**Survey of band gaps in crystals of space group P-4m2**

This table brings together the band gaps of 7 crystals of space group P-4m2. The numbers come from calculations with HSE06@PBE in GPAW. We took structures that had already been relaxed with LDA. The mean atomic mass in the table is not a calculated result but follows directly from each formula.

```
crystal   band gap (eV)  mean atomic mass (u)
ZrHfSe4           1.077                    98
InAlSb2           1.327                    96
Al3GaSb4          1.451                    80
ZrHfS4            1.748                    66
CaZnO2            3.587                    34
ZrSiO4            3.943                    31
ZrHfO4            6.280                    56
```

The largest band gap belongs to ZrHfO4 and the smallest band gap to ZrHfSe4, with 6.280 eV and 1.077 eV respectively. There is a general tendency for a larger band gap to come with a lower mean atomic mass, with some exceptions. Not every crystal fits, though. ZrHfO4 has a band gap of 6.280 eV against 3.587 eV for CaZnO2, but its mean atomic mass, at 56 u, is higher than the 34 u of CaZnO2.